Listed below are the band gap, mean nearest-neighbour distance, formation energy and density of 8 crystals of space group R3m that contain bromine. The numbers come from calculations with r2SCAN as the method and the unnamed code as the code.

| crystal | band gap (eV) | mean nearest-neighbour distance (Å) | formation energy (eV/atom) | density (g/cm³) |
|---|---|---|---|---|
| HgPbAsBr | 1.246 | 2.67 | -0.27 | 6.37 |
| Cs2WBr3Cl3 | 0.000 | 2.73 | -1.48 | 4.47 |
| Rb2IBrO6 | 3.812 | 2.01 | -0.88 | 4.26 |
| CdHgAsBr | 0.000 | 2.64 | -0.33 | 6.12 |
| KBrO3 | 4.200 | 1.91 | -0.70 | 3.28 |
| ZnHgAsBr | 0.000 | 2.55 | -0.38 | 6.35 |
| RbBrO3 | 4.393 | 1.94 | -0.72 | 3.94 |
| K2BrClO6 | 4.842 | 1.84 | -0.74 | 2.89 |

The 4 crystals that contain oxygen have a mean band gap of 4.312 eV, the others one of 0.311 eV. Crystals with a larger band gap tend to have a smaller mean nearest-neighbour distance. Compare HgPbAsBr with ZnHgAsBr: although HgPbAsBr has the larger band gap, 1.246 eV as opposed to 0.000 eV, its mean nearest-neighbour distance (2.67 Å) is larger than that of ZnHgAsBr (2.55 Å).

It should be kept in mind that some of these crystals exist only on paper, and calculations like these do not show whether they can be made.